**Computed values of electron affinity and band gap for films that contain oxygen**

The table below lists the electron affinity and band gap of 13 films that contain oxygen, as calculated with PBEsol in Quantum ESPRESSO.

| crystal | crystal structure | film | electron affinity (eV) | band gap (eV) |
|---|---|---|---|---|
| TiO2(100) | P4_2/mnm | 13.8 Å | 5.416 | 2.18 |
| CdSnO3(0001) | R-3 | 15.0 Å | 4.968 | 1.45 |
| MgZn2O3(010) | Imm2 | 14.5 Å | 4.609 | 1.60 |
| Ag2O(111) | Pn-3m | 8.2 Å | 4.562 | 0.57 |
| MnSeO3(100) | Pnma | 9.0 Å | 4.461 | 0.73 |
| ZrSiO4(110) | F-43m | 11.7 Å | 4.329 | 1.20 |
| ZrTiO4(100) | Pmma | 5.8 Å | 4.249 | 2.20 |
| GaCuSO(11-20) | P3m1 | 3.5 Å | 3.977 | 1.51 |
| PbHBrO(100) | Pnma | 10.9 Å | 3.813 | 2.73 |
| ZrO2(100) | Pca2_1 | 7.9 Å | 3.758 | 3.59 |
| La2S2O(010) | Pnma | 6.1 Å | 2.850 | 2.02 |
| BaTa2O6(100) | Pbam | 6.1 Å | 2.835 | 2.87 |
| LiAlO2(001) | P4_12_12 | 9.4 Å | 2.517 | 3.82 |

The band gap ranges from 0.57 eV for Ag2O(111) to 3.82 eV for LiAlO2(001). A tendency can be seen in the table: where the band gap is larger, the electron affinity is usually smaller.

Exceptions do occur. For TiO2(100), a band gap of 2.18 eV is found together with an electron affinity of 5.416 eV, and for ZrSiO4(110), a band gap of 1.20 eV together with an electron affinity of 4.329 eV. Thus TiO2(100) has the larger band gap, but its electron affinity is larger. With band gap values of 2.18 eV and 2.20 eV, TiO2(100) and ZrTiO4(100) are nearly matched, but the electron affinity of TiO2(100) (5.416 eV) differs clearly from that of ZrTiO4(100) (4.249 eV).